Table of degree of spin polarisation near the Fermi level and net spin moment per atom for crystals that contain cobalt

Calculations with LAK in VASP gave the degree of spin polarisation near the Fermi level and net spin moment per atom of 6 crystals that contain cobalt, which are listed in the table. All crystal structures came from an earlier relaxation with PBEsol.

```json
[
  {"crystal": "FeCoNi2", "structure": "R-3m", "degree of spin polarisation (%)": 72, "net moment per atom (μB)": 1.527},
  {"crystal": "AlCo", "structure": "R-3m", "degree of spin polarisation (%)": 43, "net moment per atom (μB)": 0.746},
  {"crystal": "Co3Ni3Pt2", "structure": "Pm", "degree of spin polarisation (%)": 66, "net moment per atom (μB)": 1.073},
  {"crystal": "MnCo2Si", "structure": "Heusler", "degree of spin polarisation (%)": 92, "net moment per atom (μB)": 1.250},
  {"crystal": "MnCoRu2Ge2", "structure": "P3m1", "degree of spin polarisation (%)": 34, "net moment per atom (μB)": 0.751},
  {"crystal": "Co2Ni2SiGe", "structure": "P3m1", "degree of spin polarisation (%)": 26, "net moment per atom (μB)": 0.416}
]
```

A larger net spin moment per atom tended to go with a higher degree of spin polarisation near the Fermi level in this table. FeCoNi2 and MnCo2Si did not fit this. The net spin moment per atom of FeCoNi2 was larger (1.527 μB against 1.250 μB), but its degree of spin polarisation near the Fermi level, 72 %, was lower than the 92 % of MnCo2Si. The degree of spin polarisation near the Fermi level ranged from 26 % for Co2Ni2SiGe to 92 % for MnCo2Si.